**Results for crystals that contain oxygen: band gap and density**

Each of the 10 crystals that contain oxygen in the table was calculated with r2SCAN in VASP 6.6.1, and the rows give the resulting band gap and density.

```
crystal	structure	band gap (eV)	density (g/cm³)
SrMn7O12	Im-3	0.00	5.438
SiSb12O20	I23	2.72	6.179
ZrGe2SnO6	Pm	2.70	5.441
YTaO4	P2/c	4.53	7.506
Nb2MoO6	P4_2/mnm	0.00	6.032
TiNbSbO6	P-1	2.57	5.376
SnBiO4	I-4m2	0.00	7.007
BaYFe2O5	P4/mmm	0.00	6.044
CdCu2SiO4	Pmn2_1	0.00	5.789
TaBi2SbO8	Immm	0.68	8.245
```

The band gap and the density show no clear relation in this table. Of all crystals in the table, TaBi2SbO8 has the highest density, at 8.245 g/cm³, and TiNbSbO6 the lowest, at 5.376 g/cm³.